The table below lists the mean nearest-neighbour distances of 15 crystals of space group Pnma, calculated with MACE-MPA-0 in MACE 0.3.16. For clarity, the mean atomic mass is derived from the formula and is not a calculated result.

```
crystal  mean nearest-neighbour distance (Å)  mean atomic mass (u)
TiB                                    2.077                 29.34
LaGaO3                                 2.090                 51.33
Nb2C                                   2.189                 65.94
FeP                                    2.190                 43.41
MnP                                    2.244                 42.96
Co2Si                                  2.308                 48.65
CoGe                                   2.344                 65.78
NbMnP                                  2.396                 59.61
MnRhSi                                 2.431                 61.98
Al3Ni                                  2.433                 34.91
TiGe                                   2.568                 60.25
HfPdSi                                 2.574                104.33
AlAu                                   2.622                111.98
NbGe2                                  2.666                 79.39
Sb2Se3                                 2.669                 96.09
```

TiB shows the smallest mean nearest-neighbour distance (2.077 Å), and Sb2Se3 the largest (2.669 Å). There is a general tendency for the mean nearest-neighbour distance to be larger in crystals whose mean atomic mass is higher, with some departures. An exception is Nb2C: its mean atomic mass (65.94 u) is higher than that of Al3Ni (34.91 u), yet its mean nearest-neighbour distance (2.189 Å) is smaller than that of Al3Ni (2.433 Å).